## The maximum shift of a host atom and defect formation energy of point defects in crystals that contain carbon

The table below lists the maximum shift of a host atom and defect formation energy of 14 point defects in crystals that contain carbon, all calculated with PBE in VASP.

<table>
<tr><th>crystal</th><th>crystal structure</th><th>defect</th><th>max. shift of a host atom (Å)</th><th>defect formation energy (eV)</th></tr>
<tr><td>Si3C</td><td>P3m1</td><td>Si-on-C antisite (site 1 of 3), cell of 36 atoms</td><td>0.38</td><td>-0.788</td></tr>
<tr><td>HfTi3CN3</td><td>P4/mmm</td><td>Hf-on-Ti antisite (next to 6 N), cell of 32 atoms</td><td>0.03</td><td>-0.196</td></tr>
<tr><td>Ta2NbC3</td><td>I4/mmm</td><td>Nb-on-Ta antisite, cell of 30 atoms</td><td>0.02</td><td>0.046</td></tr>
<tr><td>TaSiC2</td><td>P6_3mc</td><td>Li interstitial, cell of 33 atoms</td><td>0.13</td><td>0.469</td></tr>
<tr><td>Si5Ge2SnC4</td><td>Cm</td><td>Si-on-C antisite (site 2 of 4), cell of 24 atoms</td><td>0.99</td><td>0.961</td></tr>
<tr><td>Si4GeC3</td><td>P-43m</td><td>Ge vacancy, cell of 31 atoms</td><td>0.11</td><td>1.105</td></tr>
<tr><td>TaSi3SnC3</td><td>Pmm2</td><td>Sn vacancy, cell of 31 atoms</td><td>0.16</td><td>2.692</td></tr>
<tr><td>ZrNbCN</td><td>P4/mmm</td><td>Nb vacancy, cell of 31 atoms</td><td>0.14</td><td>2.745</td></tr>
<tr><td>Hf3CN2</td><td>I4/mmm</td><td>N vacancy, cell of 29 atoms</td><td>0.08</td><td>3.393</td></tr>
<tr><td>Sc3GaC</td><td>Pm-3m</td><td>Sc-on-Ga antisite, cell of 35 atoms</td><td>0.10</td><td>3.778</td></tr>
<tr><td>ZrTa4C5</td><td>R-3m</td><td>Ta vacancy (site 1 of 2), cell of 29 atoms</td><td>0.09</td><td>4.225</td></tr>
<tr><td>Si3SnC4</td><td>P-43m</td><td>C-on-Si antisite, cell of 32 atoms</td><td>0.23</td><td>4.250</td></tr>
<tr><td>Si2GeC</td><td>P3m1</td><td>C-on-Si antisite (3-fold site), cell of 36 atoms</td><td>0.34</td><td>4.638</td></tr>
<tr><td>TiVC2</td><td>R-3m</td><td>V vacancy, cell of 27 atoms</td><td>0.07</td><td>6.255</td></tr>
</table>

It is worth checking whether maximum shift of a host atom and defect formation energy are related. For these crystals, no clear link can be seen.

The defects are neutral, and their energies are for atoms exchanged with the pure elements.